# Films with (11-20) faces that contain carbon: density of states near the Fermi level, mean nearest-neighbour distance and surface energy

This table holds calculated density of states near the Fermi level, mean nearest-neighbour distance and surface energy for 15 films with (11-20) faces that contain carbon. The method is PBEsol, and the program is GPAW 26.7.0.

\begin{tabular}{lrrrrr}
\hline
crystal & crystal structure & film & DOS within 0.2 eV of the Fermi level (states/eV per atom) & mean nearest-neighbour distance (Å) & surface energy (J/m²) \\
\hline
Ge3C(11-20) & P-6m2 & 9.0 Å & 0.140 & 2.094 & -0.028 \\
Ge7C(11-20) & P3m1 & 5.7 Å & 0.210 & 2.270 & 0.566 \\
AlInTeC(11-20) & R3m & 5.3 Å & 0.614 & 2.222 & 0.619 \\
Si3C(11-20) & R3m & 10.0 Å & 0.311 & 2.004 & 0.975 \\
Si3GeSnC3(11-20) & P3m1 & 5.0 Å & 0.308 & 1.909 & 1.216 \\
LiMoC2(11-20) & R-3m & 9.2 Å & 0.385 & 2.003 & 1.275 \\
KAgMo2C2(11-20) & P-6m2 & 4.7 Å & 0.459 & 2.229 & 1.316 \\
TaSiC2(11-20) & R3m & 9.6 Å & 0.253 & 1.909 & 2.060 \\
WSiC2(11-20) & R3m & 9.3 Å & 0.400 & 1.898 & 2.188 \\
TaNbC2(11-20) & P-6m2 & 9.1 Å & 0.570 & 2.152 & 2.778 \\
HfTiC(11-20) & R3m & 6.3 Å & 0.977 & 2.080 & 3.021 \\
TiMoC(11-20) & P3m1 & 6.0 Å & 0.878 & 2.037 & 3.343 \\
TaMoC2(11-20) & P-6m2 & 5.9 Å & 0.688 & 2.074 & 3.346 \\
ZrTiC2(11-20) & R-3m & 4.8 Å & 0.515 & 2.156 & 3.653 \\
TiNbC2(11-20) & R-3m & 6.2 Å & 0.555 & 2.074 & 3.732 \\
\hline
\end{tabular}

Sorting by density of states near the Fermi level leaves the mean nearest-neighbour distance without a clear pattern. The mean nearest-neighbour distance is largest for Ge7C(11-20), at 2.270 Å, and smallest for WSiC2(11-20), at 1.898 Å.